# Calculated effective electron masses of crystals of space group C2/m

For 12 crystals of space group C2/m, effective electron masses were computed at the LDA level using VASP and are summarized in the table. The calculations used structures relaxed at the r2SCAN level. Mean atomic mass is determined by the formula and was not computed.

```
crystal       electron mass (mₑ)  mean atomic mass (u)
Si3GeO8                     0.48                  23.7
In2Ge2O7                    0.24                  44.3
Na2CO3                      0.62                  17.7
Mg2ZnC3N6                   0.93                  19.5
Y4Hf2TiSnO14                1.56                  50.1
Si3CO8                      0.84                  18.7
YNbO4                       1.18                  41.0
Sc4AlInN6                   0.40                  33.8
Si3SnO8                     0.39                  27.6
TiSi3O8                     2.32                  21.7
ScInN2                      0.44                  46.9
Al4GeO8                     0.42                  23.7
```

The effective electron mass ranges from 0.24 mₑ for In2Ge2O7 to 2.32 mₑ for TiSi3O8. Mean atomic mass and effective electron mass show no systematic correlation here.